Distance to the site's neighbours and change in volume per atom across gallium-doped crystals

This screening covered 10 gallium-doped crystals. Their distance to the site's neighbours and change in volume per atom were computed with MACE-MPA-0 in MACE and are collected in the table.

| crystal | crystal structure | defect | mean distance to neighbours (Å) | change in volume (%) |
|---|---|---|---|---|
| MgZn2O3 | P6_3mc | Ga-doped, cell of 36 atoms | 1.9052 | 0.434 |
| GeO2 | P4_2/mnm | Ga-doped, cell of 24 atoms | 1.9693 | 0.406 |
| MgZnO2 | R-3m | Ga-doped, cell of 32 atoms | 2.0767 | 0.861 |
| Ca2SnO4 | Pbam | Ga-doped, cell of 56 atoms | 2.1124 | -1.112 |
| Si5C | P-6m2 | Ga-doped, cell of 36 atoms | 2.3456 | 0.005 |
| Ge3C | P3m1 | Ga-doped, cell of 36 atoms | 2.3872 | -0.475 |
| Si7Sn | P-43m | Ga-doped, cell of 32 atoms | 2.3878 | -1.505 |
| MgZnSnSe4 | I-4 | Ga-doped, cell of 35 atoms | 2.4744 | -1.619 |
| TiAlCu6 | Pmm2 | Ga-doped, cell of 32 atoms | 2.6283 | 0.222 |
| Al3In2Sb5 | R3m | Ga-doped, cell of 30 atoms | 2.6757 | -1.315 |

The largest change in volume per atom in the table, 0.861 %, is found for Ga-doped MgZnO2. At the other end, Ga-doped MgZnSnSe4 has the smallest change in volume per atom, -1.619 %. Where the change in volume per atom is larger, the distance to the site's neighbours is usually smaller.

The rule does not hold for every pair. Although Ga-doped TiAlCu6 has the larger change in volume per atom (0.222 %, compared with -1.112 % for Ga-doped Ca2SnO4), its distance to the site's neighbours of 2.6283 Å is larger than the 2.1124 Å of Ga-doped Ca2SnO4. Ga-doped Al3In2Sb5 and Ga-doped MgZnSnSe4 also go against the tendency: Ga-doped Al3In2Sb5 has the larger change in volume per atom (-1.315 % against -1.619 %), yet its distance to the site's neighbours is larger than that of Ga-doped MgZnSnSe4 (2.6757 Å against 2.4744 Å). The 3 crystals that contain tin have a mean change in volume per atom of -1.412 %, compared with 0.020 % for the rest.